# Point defects in crystals that contain arsenic, calculated maximum shift of a host atom and outward shift of the neighbours

Calculated maximum shift of a host atom and outward shift of the neighbours for 9 point defects in crystals that contain arsenic. Method PBEsol, program GPAW.

```
crystal       crystal structure                                                    defect  max. shift of a host atom (Å)  mean outward shift of neighbours (Å)
Ga2InAs3                   Pmm2                Ga vacancy (site 2 of 3), cell of 23 atoms                           0.52                                  -0.3
In3As2P                    P3m1       In vacancy (next to 3 As and 1 P), cell of 23 atoms                           0.34                                  -0.3
AlIn2Sb2As                 P3m1               Sb vacancy (next to 4 In), cell of 23 atoms                           0.48                                  -0.2
Al3In2Sb2As3                 Cm                As vacancy (site 2 of 3), cell of 29 atoms                           1.05                                  -0.2
GeAsSe                        –  As-on-Ge antisite (site 1 of 2), sheet, cell of 24 atoms                           0.15                                   0.1
AlIn3As3P                  P3m1                        Al-on-P antisite, cell of 32 atoms                           0.22                                   0.1
AlGa5As6                   P3m1         As-on-Ga antisite (site 4 of 5), cell of 36 atoms                           0.14                                   0.1
Ga3AlAs4                   Amm2         As-on-Ga antisite (site 2 of 2), cell of 32 atoms                           0.14                                   0.1
GaInAs2                   P-4m2                       In-on-Ga antisite, cell of 32 atoms                           0.13                                   0.1
```

Of all entries, the As vacancy in Al3In2Sb2As3 has the largest maximum shift of a host atom and the In-on-Ga antisite in GaInAs2 the smallest (1.05 Å and 0.13 Å). Where the outward shift of the neighbours is larger, the maximum shift of a host atom is mostly smaller. Counterexample: outward shift of the neighbours of the As vacancy in Al3In2Sb2As3 is larger than that of the In vacancy in In3As2P (-0.2 Å, -0.3 Å), yet the maximum shift of a host atom of the As vacancy in Al3In2Sb2As3 is larger (1.05 Å, 0.34 Å). Mean maximum shift of a host atom: 0.46 Å for the 6 crystals that contain indium, 0.14 Å for the others.